### Crystals of space group I4mm that contain carbon: lattice parameter a and formation energy

Below are the lattice parameter a and formation energy for 11 crystals of space group I4mm that contain carbon, calculated with PBE as implemented in VASP 6.6.1. The mean atomic mass in the table is not a calculated result but follows directly from the formula.

```
crystal,a (Å),mean atomic mass (u),formation energy (eV/atom)
Zr3Hf2CN4,3.2456,69.9,-1.62
ZrHf3CN3,4.5758,85.1,-1.61
Zr2NbCN2,3.2311,52.6,-1.27
Zr2Nb3C2N3,3.1919,52.7,-1.07
Zr2Ta3C2N3,3.1876,79.1,-1.03
Zr2V3C2N3,3.1115,40.1,-0.90
Nb2VCN2,3.0984,46.1,-0.84
Hf4Mo3C3N4,3.1938,78.1,-0.78
HfTaNbC3,3.2056,81.4,-0.76
TiTa3VC5,3.1173,70.2,-0.67
Ta2NbSiC2,3.0932,84.5,-0.35
```

ZrHf3CN3 has the largest lattice parameter a in the table at 4.5758 Å, while Ta2NbSiC2 has the smallest at 3.0932 Å. There is a general tendency for the lattice parameter a to be smaller where the formation energy is higher, with some exceptions. This does not hold for HfTaNbC3 and Zr2Ta3C2N3: the formation energy of HfTaNbC3 is higher (-0.76 eV/atom compared with -1.03 eV/atom), but its lattice parameter a is larger, 3.2056 Å against 3.1876 Å. The lattice parameter a is not monotonic through Zr2V3C2N3 3.1115 Å, Zr2Nb3C2N3 3.1919 Å, Zr2Ta3C2N3 3.1876 Å, even though the crystals differ only by one element moving down its group.